# Crystals that contain gallium compared by density and shear modulus

Calculations with r2SCAN+rVV10 in VASP give the density and shear modulus shown here. The set holds 19 crystals that contain gallium. Mean atomic mass needs no calculation. The formula alone gives it.

```json
[
  {"crystal": "GaTlSe2", "structure": "I4/mcm", "density (g/cm³)": 6.92, "mean atomic mass (u)": 108.0, "shear modulus (GPa)": 16},
  {"crystal": "GaIn3N4", "structure": "P-43m", "density (g/cm³)": 6.78, "mean atomic mass (u)": 58.8, "shear modulus (GPa)": 62},
  {"crystal": "BaGaO2F", "structure": "P4/mmm", "density (g/cm³)": 6.71, "mean atomic mass (u)": 51.6, "shear modulus (GPa)": 89},
  {"crystal": "AlGaTl2Se4", "structure": "I-42m", "density (g/cm³)": 6.57, "mean atomic mass (u)": 102.7, "shear modulus (GPa)": 17},
  {"crystal": "YAlGa2N4", "structure": "P2/m", "density (g/cm³)": 6.15, "mean atomic mass (u)": 38.9, "shear modulus (GPa)": 112},
  {"crystal": "GaN", "structure": "zinc blende", "density (g/cm³)": 6.12, "mean atomic mass (u)": 41.9, "shear modulus (GPa)": 98},
  {"crystal": "Sc2GaInN4", "structure": "Cmmm", "density (g/cm³)": 6.09, "mean atomic mass (u)": 41.3, "shear modulus (GPa)": 135},
  {"crystal": "GaIn3Sb4", "structure": "P-43m", "density (g/cm³)": 5.64, "mean atomic mass (u)": 112.7, "shear modulus (GPa)": 24},
  {"crystal": "GaIn3As4", "structure": "P-43m", "density (g/cm³)": 5.55, "mean atomic mass (u)": 89.2, "shear modulus (GPa)": 32},
  {"crystal": "GaIn3As4", "structure": "Pmm2", "density (g/cm³)": 5.55, "mean atomic mass (u)": 89.2, "shear modulus (GPa)": 32},
  {"crystal": "AlGaBiP", "structure": "Pmm2", "density (g/cm³)": 5.51, "mean atomic mass (u)": 84.2, "shear modulus (GPa)": 35},
  {"crystal": "GaN", "structure": "P-6m2", "density (g/cm³)": 5.28, "mean atomic mass (u)": 41.9, "shear modulus (GPa)": 49},
  {"crystal": "Ga3As2P", "structure": "I-4m2", "density (g/cm³)": 4.98, "mean atomic mass (u)": 65.0, "shear modulus (GPa)": 51},
  {"crystal": "Ga5BN6", "structure": "P-62m", "density (g/cm³)": 4.95, "mean atomic mass (u)": 37.0, "shear modulus (GPa)": 53},
  {"crystal": "AlGa2SbAs2", "structure": "P3m1", "density (g/cm³)": 4.94, "mean atomic mass (u)": 73.0, "shear modulus (GPa)": 39},
  {"crystal": "Y6AlGaC2", "structure": "Fm-3m", "density (g/cm³)": 4.73, "mean atomic mass (u)": 65.4, "shear modulus (GPa)": 71},
  {"crystal": "AlGaSbP", "structure": "Pmm2", "density (g/cm³)": 4.26, "mean atomic mass (u)": 62.4, "shear modulus (GPa)": 41},
  {"crystal": "GaP", "structure": "P-6m2", "density (g/cm³)": 3.61, "mean atomic mass (u)": 50.3, "shear modulus (GPa)": 27},
  {"crystal": "GaB5N6", "structure": "P-62m", "density (g/cm³)": 3.02, "mean atomic mass (u)": 17.3, "shear modulus (GPa)": 85}
]
```

Sc2GaInN4 has the highest shear modulus in the table, at 135 GPa. GaTlSe2 has the lowest shear modulus, at 16 GPa. Mean atomic mass and shear modulus tend to move in opposite directions. Where the mean atomic mass is higher, the shear modulus is mostly lower. One exception is Y6AlGaC2 compared with GaP. The mean atomic mass of Y6AlGaC2 is higher (65.4 u against 50.3 u). Its shear modulus, 71 GPa, is still higher than the 27 GPa of GaP.